The table lists the band gaps of 12 crystals that contain scandium, as calculated with PW91 in FLEUR MaX-R8.1. Prior to these calculations, the structures were relaxed with PBE. The mean atomic mass is not a result of the calculations but follows from the chemical formula.

```
crystal    structure  mean atomic mass (u)  band gap (eV)
ScAlN2          R-3m                    25            0.6
Sc7GaN8         P2/m                    31            0.3
Sc2AlInN4         Cm                    36            1.3
Sc4In3N7         R3m                    44            0.8
ScInN2          P3m1                    47            1.4
ScInN2        P4/mmm                    47            0.4
YScInN3         P3m1                    48            1.2
ScCu       CsCl type                    54            0.0
Sc2Ni2Sn      P4/mbm                    65            0.0
Sc2CuAg      Heusler                    65            0.0
ScMn2Sb2       P-3m1                    80            0.0
ScTaGe4         F222                    86            0.0
```

In most cases, the band gap is smaller where the mean atomic mass is higher. One departure is seen for ScInN2 (P3m1), whose mean atomic mass of 47 u is higher than the 25 u of ScAlN2, while its band gap of 1.4 eV is larger than the 0.6 eV of ScAlN2. For the 5 crystals that contain indium, the mean band gap amounts to 1.0 eV. For all others it is 0.1 eV.